For 12 crystals of space group Pm-3m that contain lead, the lattice parameter a and Debye temperature were calculated with PET-OMAD-S using UPET, and the results are collected in the following table.

| crystal | a (Å) | elastic Debye temperature (K) |
|---|---|---|
| Sc3GaPb | 5.00 | 304.1 |
| Ca3PbSe4 | 5.94 | 266.4 |
| La3PbS4 | 5.84 | 237.6 |
| ScPb3S4 | 5.75 | 221.1 |
| Ca3PbTe4 | 6.34 | 215.0 |
| SrPb3Se4 | 6.13 | 190.8 |
| Sr3PbTe4 | 6.57 | 187.6 |
| SnPb3Se4 | 6.07 | 182.9 |
| Sn3PbTe4 | 6.33 | 182.5 |
| Pb4Se3S | 6.06 | 182.2 |
| Ba3PbTe4 | 6.84 | 159.1 |
| BaPb3Te4 | 6.59 | 157.5 |

Among all entries, the largest lattice parameter a is found for Ba3PbTe4 and the smallest lattice parameter a for Sc3GaPb, with values of 6.84 Å and 5.00 Å respectively. The Debye temperature and the lattice parameter a broadly move in opposite directions. Where the Debye temperature is higher, the lattice parameter a is usually smaller.

The trend does not hold for every pair. For Ca3PbTe4 the Debye temperature is 215.0 K, higher than the 182.2 K of Pb4Se3S, but the lattice parameter a of Ca3PbTe4 is 6.34 Å, which is larger than the 6.06 Å found for Pb4Se3S. The lattice parameter a increases monotonically along Ca3PbTe4 6.34 Å, Sr3PbTe4 6.57 Å, Ba3PbTe4 6.84 Å, in which one element is replaced by the next heavier member of its group.